This table holds calculated Young's modulus and elastic constant C44 for 8 crystals that contain phosphorus. The calculations used PBE and were run in VASP 6.6.1. The mean atomic mass in the table is not a result of the calculations. It follows from the formula of each crystal.

| crystal | structure | mean atomic mass (u) | Young's modulus (GPa) | C44 (GPa) |
|---|---|---|---|---|
| Mg2CdPI2Cl | P4/mmm | 68.7 | 58.5 | 18.88 |
| B4PN3 | P-43m | 14.5 | 596.6 | 296.22 |
| Y4PTe3 | Pm-3m | 96.2 | 83.5 | 16.87 |
| K5Ca2P3 | I4/mmm | 36.9 | 34.7 | 11.95 |
| Ga2PN | P-4m2 | 46.1 | 161.9 | 81.60 |
| Al2AsP | R3m | 40.0 | 108.9 | 38.26 |
| Al3AsPN | P3m1 | 33.5 | 97.9 | 39.12 |
| Li5InP | P4/mmm | 25.8 | 42.4 | 15.73 |

Crystals with a higher Young's modulus mostly have a higher elastic constant C44 as well. Against this trend, Y4PTe3 has an elastic constant C44 of 16.87 GPa, which is lower than the 18.88 GPa of Mg2CdPI2Cl, although its Young's modulus of 83.5 GPa is higher than the 58.5 GPa of Mg2CdPI2Cl. Of the crystals in the table, B4PN3 has the highest elastic constant C44, at 296.22 GPa, and K5Ca2P3 has the lowest elastic constant C44, at 11.95 GPa. For the crystals that contain nitrogen, 3 in all, the mean elastic constant C44 comes to 138.98 GPa, against 20.34 GPa for the remaining ones.